Table of electron affinity, ionisation energy, surface energy and band gap for films with (100) faces

The electron affinity, ionisation energy, surface energy and band gap of 17 films with (100) faces were calculated with PBEsol, using Quantum ESPRESSO, and are given in the table.

```
crystal          crystal structure    film  electron affinity (eV)  ionisation energy (eV)  surface energy (J/m²)  band gap (eV)
AlNO4(100)                    P2_1   7.8 Å                    5.73                   7.978                  -0.66           2.24
BiSbSe3(100)                  Pnma   5.8 Å                    4.49                   5.355                   0.13           0.86
In2SeS(100)                 Pmn2_1   4.0 Å                    4.25                   5.487                   0.17           1.23
Zn2HgSeS2(100)                Imm2   3.9 Å                    3.82                   5.803                   0.30           1.98
Pb2SeS(100)                 Pmn2_1   8.6 Å                    3.53                   4.535                   0.34           1.01
MgZn3CdSe5(100)               Imm2   8.2 Å                    3.98                   5.733                   0.40           1.75
MgZn3Hg2O6(100)                 C2  10.1 Å                    5.16                   5.892                   0.58           0.74
Zn5Te4Se(100)                  I-4  18.9 Å                    4.10                   5.260                   0.63           1.16
Li2VAlO4(100)                 Pmmn   6.1 Å                    2.43                   2.645                   0.74           0.21
AlGa2AsP2(100)               I-4m2   7.8 Å                    4.26                   5.292                   0.84           1.03
Mg2Ge3O8(100)                 C2/m   9.7 Å                    2.26                   5.528                   0.85           3.27
Al2GaP2N(100)                 Imm2   9.0 Å                    4.40                   5.218                   0.95           0.82
Si4C(100)                    I-4m2   3.5 Å                    4.40                   4.592                   1.02           0.19
CaLi2SiO4(100)               I-42m   7.6 Å                    3.23                   6.959                   1.11           3.73
Sc3InN4(100)                I4/mmm   9.0 Å                    2.79                   4.045                   1.16           1.26
TiO2(100)                     Pbcn   4.5 Å                    4.78                   7.894                   1.21           3.11
GaAlN2(100)                 Pmn2_1   4.7 Å                    3.87                   5.532                   2.23           1.66
```

The ionisation energy of AlNO4(100), 7.978 eV, is the highest in the table. That of Li2VAlO4(100), 2.645 eV, is the lowest. Crystals with a larger band gap mostly have a higher ionisation energy, with some exceptions. Compare Sc3InN4(100) and MgZn3Hg2O6(100). Sc3InN4(100) has a larger band gap (1.26 eV vs 0.74 eV), but its ionisation energy is lower: 4.045 eV vs 5.892 eV.